Below are 9 crystals of space group P2/m that contain tin with their band gap, mean nearest-neighbour distance, lattice parameter c and lattice parameter b. The values were calculated with PBE, using the unnamed plane-wave code.

```json
[
  {"crystal": "Ca4SnPbO8", "band gap (eV)": 1.964, "mean nearest-neighbour distance (Å)": 2.21, "c (Å)": 9.8824, "b (Å)": 3.36},
  {"crystal": "GeSn3O8", "band gap (eV)": 0.644, "mean nearest-neighbour distance (Å)": 2.01, "c (Å)": 9.4937, "b (Å)": 3.17},
  {"crystal": "NaLiSn4As4", "band gap (eV)": 0.000, "mean nearest-neighbour distance (Å)": 2.77, "c (Å)": 9.2608, "b (Å)": 4.05},
  {"crystal": "SiGeSn2O8", "band gap (eV)": 1.171, "mean nearest-neighbour distance (Å)": 1.90, "c (Å)": 9.2015, "b (Å)": 3.03},
  {"crystal": "Ge3SnO8", "band gap (eV)": 0.879, "mean nearest-neighbour distance (Å)": 1.94, "c (Å)": 9.1601, "b (Å)": 3.00},
  {"crystal": "SiGe2SnO8", "band gap (eV)": 1.441, "mean nearest-neighbour distance (Å)": 1.88, "c (Å)": 9.0883, "b (Å)": 2.94},
  {"crystal": "Si3SnO8", "band gap (eV)": 2.756, "mean nearest-neighbour distance (Å)": 1.83, "c (Å)": 8.8530, "b (Å)": 2.83},
  {"crystal": "Sn4Te2SeS", "band gap (eV)": 0.000, "mean nearest-neighbour distance (Å)": 3.04, "c (Å)": 7.5770, "b (Å)": 4.37},
  {"crystal": "Ge3Sn", "band gap (eV)": 0.000, "mean nearest-neighbour distance (Å)": 2.54, "c (Å)": 7.3176, "b (Å)": 4.22}
]
```

Crystals with a larger mean nearest-neighbour distance mostly have a larger lattice parameter b as well, though not without exceptions. NaLiSn4As4 and Ge3Sn go against this. The mean nearest-neighbour distance of NaLiSn4As4 is larger (2.77 Å against 2.54 Å), but its lattice parameter b is smaller (4.05 Å against 4.22 Å). The mean lattice parameter b is 3.05 Å for the 6 crystals that contain oxygen and 4.21 Å for the remainder. Of the crystals in the table, Sn4Te2SeS has the largest lattice parameter b, 4.37 Å, and Si3SnO8 the smallest lattice parameter b, 2.83 Å. PBE usually gives band gaps smaller than the measured values.